Crystals that contain scandium: calculated basal-plane product of resistivity and mean free path, density and mean nearest-neighbour distance

The table lists the basal-plane product of resistivity and mean free path, density and mean nearest-neighbour distance of 13 crystals that contain scandium. We calculate all values with r2SCAN in the unnamed code.

| crystal | basal-plane product of resistivity and mean free path (×10⁻¹⁶ Ω m²) | density (g/cm³) | mean nearest-neighbour distance (Å) |
|---|---|---|---|
| ScAu2 (I4/mmm) | 16.12 | 13.269 | 2.8671 |
| Sc2AlGa (P4/mmm) | 19.00 | 4.098 | 2.9067 |
| Sc2GaCu (P4/mmm) | 11.68 | 5.174 | 2.8547 |
| Sc2N (I4_1/amd) | 19.79 | 3.602 | 2.2335 |
| Sc2PSe (R-3m) | 13.19 | 4.232 | 2.6550 |
| Sc2AsTe (R-3m) | 14.49 | 5.293 | 2.7772 |
| ScP2 (P6/mmm) | 6.30 | 3.558 | 2.5332 |
| Sc2PC2 (I4/mmm) | 17.92 | 3.784 | 1.9369 |
| Sc3Sb2S (P-3m1) | 20.19 | 5.010 | 2.8006 |
| Sc2AlC2 (I4/mmm) | 12.31 | 3.400 | 2.0762 |
| Sc2C (CdI2 type) | 14.99 | 3.128 | 2.2788 |
| ScHfSn (P4/nmm) | 18.44 | 8.117 | 3.0067 |
| Sc2BC2 (I4/mmm) | 20.69 | 3.498 | 1.7772 |

The table spans basal-plane product of resistivity and mean free path values between 6.30 ×10⁻¹⁶ Ω m², for ScP2, and 20.69 ×10⁻¹⁶ Ω m², for Sc2BC2. No systematic connection between mean nearest-neighbour distance and basal-plane product of resistivity and mean free path appears in these data. We split the table into the 3 crystals that contain phosphorus and the others. Their mean basal-plane product of resistivity and mean free path is 12.47 ×10⁻¹⁶ Ω m² and 16.77 ×10⁻¹⁶ Ω m², respectively.